We look at 13 films that contain cobalt in this table. The columns hold the density of states near the Fermi level and maximum atomic spin moment. Every value was calculated with VASP using PBEsol.

```
crystal,crystal structure,film,DOS within 0.2 eV of the Fermi level (states/eV per atom),max. spin moment of an atom (μB)
Co3Pd2(001),–,"8 Å, Pd at the surface",1.179,1.94
FeCo4(001),C2/m,5.3 Å,1.127,2.43
FeCo3(001),C2/c,8.1 Å,1.071,2.71
AlCo2Cu(001),–,"8 Å, Al at the surface",1.049,1.36
CoCu(11-20),R-3m,6.1 Å,0.961,1.80
Mn2Fe5Co3(110),–,"10 Å, Mn at the surface",0.934,2.90
HfCo2Ni2W(100),–,"8 Å, Co at the surface",0.885,0.66
ThCo2Si2(100),I4/mmm,6.0 Å,0.869,0.00
FeCoTe2(100),Imm2,9.8 Å,0.860,1.92
CdCoAs(100),P4/nmm,6.0 Å,0.833,0.00
CoCu5(001),P2/m,6.2 Å,0.830,1.36
Co2Pd4Si3(010),Amm2,10.3 Å,0.666,0.77
Th2CoN3(100),Immm,3.5 Å,0.568,0.55
```

Start with the extremes. Co3Pd2(001) has the highest density of states near the Fermi level in the table, at 1.179 states/eV per atom. Th2CoN3(100) has the lowest, at 0.568 states/eV per atom. A rough rule holds in this set. A higher density of states near the Fermi level tends to come with a larger maximum atomic spin moment. Treat it as a tendency only. The trend does not hold for every pair. Compare ThCo2Si2(100) with Co2Pd4Si3(010). The density of states near the Fermi level of ThCo2Si2(100) is 0.869 states/eV per atom, that of Co2Pd4Si3(010) is 0.666 states/eV per atom. But the maximum atomic spin moment of ThCo2Si2(100) is smaller, at 0.00 μB against 0.77 μB. Look at one pair: ThCo2Si2(100) and FeCoTe2(100). The density of states near the Fermi level hardly differs (0.869 states/eV per atom, 0.860 states/eV per atom). The maximum atomic spin moment differs a good deal (0.00 μB, 1.92 μB).